**Longitudinal speed of sound and shear modulus of crystals that contain bismuth**

I calculated the longitudinal speed of sound and shear modulus of 10 crystals that contain bismuth with PET-MAD-S 1.6, using UPET 0.3.1, and collected the results in the table below.

```
crystal         structure  longitudinal speed of sound (km/s)  shear modulus (GPa)
Nb6BiSb              Pm-3                                 5.1                 81.5
Ga3BiN4                Pm                                 5.0                 32.1
In2CuBiSe2          I-4m2                                 3.4                 18.7
GeBiTe2              P2/m                                 3.1                 17.1
ZnSiBi2              P3m1                                 3.1                 18.8
AlInBi2              Pmmm                                 3.1                 21.1
AuPdSn6Bi2             P2                                 2.9                 15.5
ThBi            CsCl type                                 2.7                 13.9
Sr2Pb2Bi2AsCl3         Cm                                 2.6                 10.3
Bi2SeSI2           Pmc2_1                                 1.8                  6.3
```

The longitudinal speed of sound ranges from 1.8 km/s for Bi2SeSI2 up to 5.1 km/s for Nb6BiSb. Most crystals with a higher shear modulus also come out with a higher longitudinal speed of sound. Against this tendency, the longitudinal speed of sound of AlInBi2 (3.1 km/s) is lower than that of In2CuBiSe2 (3.4 km/s), although AlInBi2 has a higher shear modulus (21.1 GPa against 18.7 GPa).